## Calculated Fermi velocity, maximum zone-centre phonon frequency without LO shift and mean nearest-neighbour distance of crystals of two elements

For 10 crystals of two elements, the Fermi velocity, maximum zone-centre phonon frequency without LO shift and mean nearest-neighbour distance were calculated with vdW-DF-cx in SIESTA and are given in the table.

| crystal | mean Fermi velocity (×10⁵ m/s) | max. phonon at Γ, no LO shift (cm⁻¹) | mean nearest-neighbour distance (Å) |
|---|---|---|---|
| CoN2 (CdI2 type) | 3.230 | 546.74 | 1.89 |
| NbC (rock salt) | 8.081 | 544.79 | 2.23 |
| HfN (rock salt) | 11.184 | 509.53 | 2.26 |
| GaGe (zinc blende) | 7.413 | 187.61 | 2.50 |
| TiCo (CsCl type) | 3.200 | 240.08 | 2.55 |
| WMo (Cmme) | 7.373 | 259.91 | 2.73 |
| SnTe2 (CdI2 type) | 9.099 | 145.95 | 3.07 |
| YHg (CsCl type) | 3.081 | 119.73 | 3.16 |
| LaMg3 (Fm-3m) | 5.533 | 252.84 | 3.24 |
| YIn3 (Cu3Au type) | 7.435 | 168.31 | 3.24 |

As a rule, a higher maximum zone-centre phonon frequency without LO shift goes with a smaller mean nearest-neighbour distance, though not in every case. LaMg3 and SnTe2 do not fit. The maximum zone-centre phonon frequency without LO shift is higher for LaMg3 (252.84 cm⁻¹ against 145.95 cm⁻¹), while the mean nearest-neighbour distance of LaMg3 is larger (3.24 Å against 3.07 Å). Likewise, WMo and GaGe do not follow the trend. Of the two, WMo has the higher maximum zone-centre phonon frequency without LO shift (259.91 cm⁻¹ against 187.61 cm⁻¹), while its mean nearest-neighbour distance, 2.73 Å, is larger than the 2.50 Å of GaGe.